Band gap and formation energy for crystals that contain zinc

The following table gives band gap and formation energy for 9 crystals that contain zinc. These are calculated values, obtained with CP2K 2026.2 at the PBE level. The mean atomic mass column comes from the formula alone and involves no calculation.

\begin{tabular}{lrrrr}
\hline
crystal & structure & band gap (eV) & formation energy (eV/atom) & mean atomic mass (u) \\
\hline
ZnSiO3 & C2/m & 2.78 & -2.050 & 28.3 \\
MgZnO2 & P4/nmm & 1.75 & -1.940 & 30.4 \\
CaZnCr4S8 & F-43m & 1.13 & -0.985 & 40.7 \\
MnZn3Cd2O6 & P3m1 & 0.00 & -1.238 & 47.7 \\
Zn2In2O5 & P6\_3/mmc & 0.66 & -1.386 & 48.9 \\
Zn2CdSnO4 & P3m1 & 0.00 & -1.065 & 53.2 \\
Zn4TeSeS2 & Pm & 0.80 & -0.702 & 66.5 \\
Ca4ZnBi & P4mm & 0.00 & -0.405 & 72.4 \\
ZnCd2HgSe4 & Pc & 0.16 & -0.536 & 100.8 \\
\hline
\end{tabular}

There is a general tendency for the formation energy to be higher where the mean atomic mass is higher. Zn2In2O5 and CaZnCr4S8 are an exception: the mean atomic mass of Zn2In2O5 is higher (48.9 u against 40.7 u), but its formation energy of −1.386 eV/atom is lower than that of CaZnCr4S8 (−0.985 eV/atom). Averaged over the 5 crystals that contain oxygen, the formation energy is −1.536 eV/atom. For the others the mean is −0.657 eV/atom. At the top of the range for formation energy is Ca4ZnBi, with −0.405 eV/atom. At the bottom is ZnSiO3, with −2.050 eV/atom.